**Band gap and effective hole mass of crystals that contain indium**

Here we collect 13 crystals that contain indium together with their band gap and effective hole mass. Every value was calculated with mBJ, using VASP. The crystal structures used here had been relaxed beforehand with PBEsol.

| crystal | structure | band gap (eV) | hole mass (mₑ) |
|---|---|---|---|
| Ga2InSb3 | R3 | 0.33 | 0.1 |
| Al5InSb6 | Pm | 1.52 | 0.2 |
| Al2InSbP2 | I-4m2 | 1.64 | 0.3 |
| Ga2InP3 | R3 | 1.94 | 0.3 |
| AlIn2P3 | Cm | 2.25 | 0.4 |
| ScIn2N3 | P-3m1 | 2.27 | 0.5 |
| ScAlIn2N4 | P2/m | 2.03 | 0.5 |
| ScAlInN3 | C2/m | 2.83 | 0.7 |
| Sc4InN5 | C2/m | 1.67 | 0.7 |
| Al2GaIn2N5 | R3m | 1.69 | 0.7 |
| Sc2AlInN4 | R-3m | 2.34 | 0.8 |
| Sc2GaInO6 | P-3m1 | 4.19 | 1.1 |
| ScGa2InO6 | R3 | 4.83 | 2.5 |

The band gap is largest for ScGa2InO6, at 4.83 eV, and smallest for Ga2InSb3, at 0.33 eV. There is a tendency for the effective hole mass and the band gap to rise together: crystals with a larger effective hole mass usually have a larger band gap.

Sc4InN5 and AlIn2P3 go against this. Although Sc4InN5 has the larger effective hole mass of the two (0.7 mₑ and 0.4 mₑ), its band gap of 1.67 eV is smaller than the 2.25 eV of AlIn2P3. Of the crystals in the table, 3 contain antimony. Their mean band gap is 1.16 eV, while that of the others is 2.60 eV.